Here are the minimum direct gap, electron affinity and ionisation energy of 6 films that contain arsenic. None of these values is taken from experiment: each comes from my own rev-vdW-DF2 calculation in VASP 6.6.1. Before these calculations, I relaxed the crystal structures with PBE.

| crystal | crystal structure | film | minimum direct gap (eV) | electron affinity (eV) | ionisation energy (eV) |
|---|---|---|---|---|---|
| Al5As4P(11-20) | R3m | 6.0 Å | 0.394 | 5.2 | 5.6 |
| In2SbAs(100) | Pmn2_1 | 6.8 Å | 0.400 | 4.5 | 4.9 |
| Al4BiSbAs2(11-20) | R3m | 10.7 Å | 0.746 | 4.5 | 4.9 |
| InAs(11-20) | wurtzite | 8.7 Å | 0.903 | 4.4 | 5.2 |
| AlIn2AsP2(11-20) | P3m1 | 8.3 Å | 1.282 | 4.2 | 5.5 |
| ZnAs(001) | Pbca | 7.6 Å | 0.914 | 4.1 | 4.9 |

Crystals with a larger minimum direct gap mostly have a smaller electron affinity. I note an exception in AlIn2AsP2(11-20) and ZnAs(001): AlIn2AsP2(11-20) has the larger minimum direct gap (1.282 eV, against 0.914 eV for ZnAs(001)), while its electron affinity of 4.2 eV is larger than the 4.1 eV of ZnAs(001). I find the largest electron affinity for Al5As4P(11-20) (5.2 eV) and the smallest for ZnAs(001) (4.1 eV).